Sheets that contain chlorine, computed band gap and electron affinity

The table lists band gap and electron affinity for 7 sheets that contain chlorine. All values were calculated with LDA in Quantum ESPRESSO. These calculations start from structures relaxed with another method, r2SCAN+D3(BJ).

```
crystal          form  band gap (eV)  electron affinity (eV)
ZrNCl        2 layers           1.80                    5.02
BiClO        2 layers           2.53                    5.15
CdCl2        3 layers           3.38                    4.72
ScCl3        2 layers           3.67                    4.62
MgCl2        3 layers           4.16                    3.58
YCl3     single layer           4.83                    3.69
AlCl3    single layer           5.38                    2.69
```

AlCl3 has the largest band gap in the table, 5.38 eV. The smallest band gap belongs to ZrNCl, with 1.80 eV. Crystals with a larger band gap mostly have a smaller electron affinity. Compare BiClO and ZrNCl. For BiClO, the band gap is 2.53 eV, for ZrNCl it is 1.80 eV. So the band gap of BiClO is larger. But the electron affinity of BiClO, 5.15 eV, is larger than that of ZrNCl, 5.02 eV.